Calculated defect formation energy, density of states near the Fermi level and outward shift of the neighbours are tabulated for 11 point defects in crystals that contain germanium. Calculations were done with r2SCAN in the unnamed plane-wave code.

```
crystal      crystal structure                                                defect  defect formation energy (eV)  DOS within 0.4 eV of the Fermi level (states/eV per atom)  mean outward shift of neighbours (Å)
Si4Ge3C                  P-43m                    Ge-on-C antisite, cell of 64 atoms                         −1.56                                                        0.0                                   0.4
Pt2SiGe                     Pm     Ge-on-Si antisite (site 4 of 4), cell of 32 atoms                          0.45                                                        0.2                                   0.0
CaMgSi2Ge2                 R3m     Ge-on-Si antisite (site 1 of 2), cell of 24 atoms                         −0.15                                                        0.2                                   0.0
Pt4Si3Ge                    Pm     Si-on-Pt antisite (site 4 of 4), cell of 32 atoms                          3.22                                                        0.3                                   0.0
Ti3TaSi3Ge                Pmm2                   Ta-on-Ge antisite, cell of 32 atoms                          0.73                                                        0.6                                   0.0
SiGe5Sn2                   R3m     Si-on-Ge antisite (site 2 of 5), cell of 32 atoms                          0.13                                                        0.1                                   0.0
TiVGe4                    F222                          Ti vacancy, cell of 35 atoms                          2.64                                                        0.4                                  −0.1
Ti3Co3SiGe2                P-6  Ge vacancy (next to 6 Co and 3 Ti), cell of 26 atoms                          2.73                                                        0.7                                  −0.2
Si9GeC4                     Cm             C vacancy (site 4 of 4), cell of 41 atoms                          0.89                                                        0.2                                  −0.2
SiGe                      C2/c                          Ge vacancy, cell of 31 atoms                          1.92                                                        0.2                                  −0.4
SiGe2Pb                   P3m1           Pb vacancy (next to 4 Ge), cell of 31 atoms                          1.15                                                        0.3                                  −0.6
```

Of all entries, the Si-on-Pt antisite in Pt4Si3Ge has the highest defect formation energy (3.22 eV) and the Ge-on-C antisite in Si4Ge3C the lowest (−1.56 eV). Where the density of states near the Fermi level is higher, the defect formation energy is usually higher as well.

Compare the Ta-on-Ge antisite in Ti3TaSi3Ge (density of states near the Fermi level 0.6 states/eV per atom, defect formation energy 0.73 eV) with the Ge vacancy in SiGe (density of states near the Fermi level 0.2 states/eV per atom, defect formation energy 1.92 eV). The Ta-on-Ge antisite in Ti3TaSi3Ge has the higher density of states near the Fermi level, yet the lower defect formation energy. The 3 crystals that contain titanium have a mean defect formation energy of 2.03 eV, the others a mean of 0.76 eV. Defect energies are for neutral defects, with atoms exchanged with the pure elements.